For 13 films with (110) faces, the electron affinity and mean nearest-neighbour distance were calculated with LDA using CP2K 2026.2, and the results are given in the table.

| crystal | crystal structure | film | electron affinity (eV) | mean nearest-neighbour distance (Å) |
|---|---|---|---|---|
| TiO2(110) | I4_1/amd | 4.0 Å | 4.420 | 1.81 |
| BP(110) | zinc blende | 19.2 Å | 5.348 | 1.93 |
| InN(110) | zinc blende | 3.6 Å | 4.660 | 2.04 |
| AlN(110) | zinc blende | 4.7 Å | 3.611 | 1.80 |
| GaCuTe2(110) | – | 8 Å, Te at the surface | 3.992 | 2.53 |
| BAs(110) | zinc blende | 15.3 Å | 4.941 | 2.03 |
| InBi(110) | zinc blende | 4.7 Å | 3.857 | 2.84 |
| InAgSe2(110) | I-42d | 8.6 Å | 4.682 | 2.54 |
| GaP(110) | zinc blende | 7.8 Å | 4.384 | 2.32 |
| GaN(110) | zinc blende | 6.4 Å | 4.463 | 1.88 |
| ZrO2(110) | I4_1/amd | 4.2 Å | 2.882 | 1.96 |
| MgZnO2(110) | – | 8 Å, Zn at the surface | 3.541 | 2.10 |
| ZnO(110) | zinc blende | 9.7 Å | 5.130 | 1.91 |

The mean nearest-neighbour distance and the electron affinity do not appear to be related in any systematic way here. Despite almost equal mean nearest-neighbour distances, 1.93 Å for BP(110) and 1.96 Å for ZrO2(110), the two differ markedly in electron affinity: 5.348 eV against 2.882 eV. Values of the electron affinity range from 2.882 eV for ZrO2(110) to 5.348 eV for BP(110).